Crystals of three elements compared by degree of spin polarisation near the Fermi level and elastic constant C44

Here we collect the degree of spin polarisation near the Fermi level and elastic constant C44 of 6 crystals of three elements. Every value was calculated with PBE, using GPAW.

| crystal | degree of spin polarisation (%) | C44 (GPa) |
|---|---|---|
| MnFe2Si (Heusler) | 97.7 | 170.25 |
| MnCo2Si (Heusler) | 99.9 | 145.51 |
| HfCrN2 (P4/mmm) | 25.0 | 122.53 |
| AlFe2Mo (Heusler) | 84.8 | 116.29 |
| Mn3Zn2Al (P4/mmm) | 47.0 | 106.45 |
| BaIrO3 (cubic perovskite) | 20.7 | 74.12 |

If you sort the crystals by elastic constant C44, the degree of spin polarisation near the Fermi level generally climbs along with it, if not at every single step. Not every crystal fits, though. MnFe2Si has a higher elastic constant C44 than MnCo2Si (170.25 GPa against 145.51 GPa), yet a lower degree of spin polarisation near the Fermi level (97.7 % against 99.9 %). Taking the 3 crystals that contain manganese on their own, their elastic constant C44 averages 140.74 GPa. For the remaining crystals the mean is 104.31 GPa.